For 9 films with (11-20) faces I ran PBEsol calculations in the unnamed plane-wave code to get the band gap, electron affinity and surface energy. The values are in the table.

\begin{tabular}{lrrrrr}
\hline
crystal & crystal structure & film & band gap (eV) & electron affinity (eV) & surface energy (J/m²) \\
\hline
GaIn3N4(11-20) & R3m & 3.4 Å & 1.3 & 4.262 & 1.171 \\
Al2TeC(11-20) & R3m & 7.2 Å & 0.8 & 3.929 & 0.588 \\
Ga2AsN(11-20) & R3m & 5.4 Å & 0.4 & 4.597 & 0.530 \\
GaBSb2(11-20) & R3m & 8.0 Å & 0.3 & 4.385 & 0.523 \\
Al2GaSb3(11-20) & P3m1 & 4.3 Å & 1.3 & 3.772 & 0.513 \\
MgZn2CdS4(11-20) & P3m1 & 7.8 Å & 2.4 & 3.716 & 0.451 \\
MgZnCd2S4(11-20) & P3m1 & 8.0 Å & 2.2 & 3.920 & 0.418 \\
KBiS2(11-20) & R-3m & 12.3 Å & 1.8 & 2.712 & 0.403 \\
Zn2Cd2TeS3(11-20) & P3m1 & 6.1 Å & 1.8 & 3.777 & 0.257 \\
\hline
\end{tabular}

The electron affinity and the surface energy tend to rise together in this table, although a few rows break the pattern. Compare Ga2AsN(11-20) and GaIn3N4(11-20). The electron affinity of Ga2AsN(11-20) is larger (4.597 eV against 4.262 eV), and still its surface energy is lower (0.530 J/m² against 1.171 J/m²). The surface energy runs from 0.257 J/m² for Zn2Cd2TeS3(11-20) up to 1.171 J/m² for GaIn3N4(11-20).